### Crystals that contain tellurium: density of states near the Fermi level, maximum atomic spin moment and degree of spin polarisation near the Fermi level

The entries in the table are the density of states near the Fermi level, maximum atomic spin moment and degree of spin polarisation near the Fermi level of 6 crystals that contain tellurium, computed with LDA in CP2K. Before these calculations, the structures were relaxed with a different method, PBEsol. The mean atomic mass in the table is not a result of the calculations but follows directly from the chemical formula.

| crystal | DOS within 0.2 eV of the Fermi level (states/eV per atom) | mean atomic mass (u) | max. spin moment of an atom (μB) | degree of spin polarisation (%) |
|---|---|---|---|---|
| VAgTe2 (R-3m) | 0.9 | 103.50 | 2.46 | 90.6 |
| Cr2SbTe (P-6m2) | 0.6 | 88.34 | 3.31 | 29.5 |
| Cr2Te3 (R-3) | 0.3 | 97.36 | 3.45 | 81.5 |
| ZnCrTe2 (R-3m) | 0.4 | 93.14 | 3.65 | 16.9 |
| MnCrTe2 (P-3m1) | 0.6 | 90.53 | 4.03 | 6.4 |
| MnHgTeSe (P3m1) | 0.1 | 115.52 | 4.67 | 20.2 |

- Of the crystals listed, VAgTe2 has the highest degree of spin polarisation near the Fermi level, 90.6 %, and MnCrTe2 the lowest, 6.4 %.
- Crystals with a larger maximum atomic spin moment tend to have a lower degree of spin polarisation near the Fermi level, although the trend is not without exceptions.
- An exception is found in Cr2Te3 and Cr2SbTe, where the crystal with the larger maximum atomic spin moment, Cr2Te3 (3.45 μB against 3.31 μB), has the higher degree of spin polarisation near the Fermi level, 81.5 % against 29.5 %.